We ran PBEsol0 calculations in VASP 6.6.1 for 12 crystals of three elements, and the table gives their minimum direct gaps. The crystal structures had been relaxed with PBEsol before these calculations. The column for mean atomic mass is taken from the formula, not from the calculations.

```
crystal   structure  mean atomic mass (u)  minimum direct gap (eV)
Li8SO3        P-42m                    11                     4.46
Si2GeN4      P2_1/m                    26                     5.96
HfSiO4         Cmmm                    45                     4.15
GaInO3          R32                    47                     4.07
BaTiO3          R3m                    47                     4.83
ZnBe3Se4        R3m                    51                     4.56
RbYO2          R-3m                    52                     6.00
ZnCdO2        P-4m2                    52                     2.04
PbTiO3          R3m                    61                     4.11
Cd4TeS3       P-4m2                    84                     2.04
Ga4InSb5        I-4                   100                     1.27
Cd3Te2Se       Imm2                   112                     2.00
```

The largest minimum direct gap in the table belongs to RbYO2, at 6.00 eV. At the other end is Ga4InSb5, with 1.27 eV. The minimum direct gap and the mean atomic mass tend to move in opposite directions: a larger minimum direct gap usually comes with a lower mean atomic mass.

Compare RbYO2 with HfSiO4. With 6.00 eV, RbYO2 has a larger minimum direct gap than HfSiO4 (4.15 eV), and still its mean atomic mass of 52 u is higher than that of HfSiO4, which is 45 u. For the 3 crystals that contain cadmium, the mean minimum direct gap is 2.03 eV. For all other crystals it is 4.38 eV.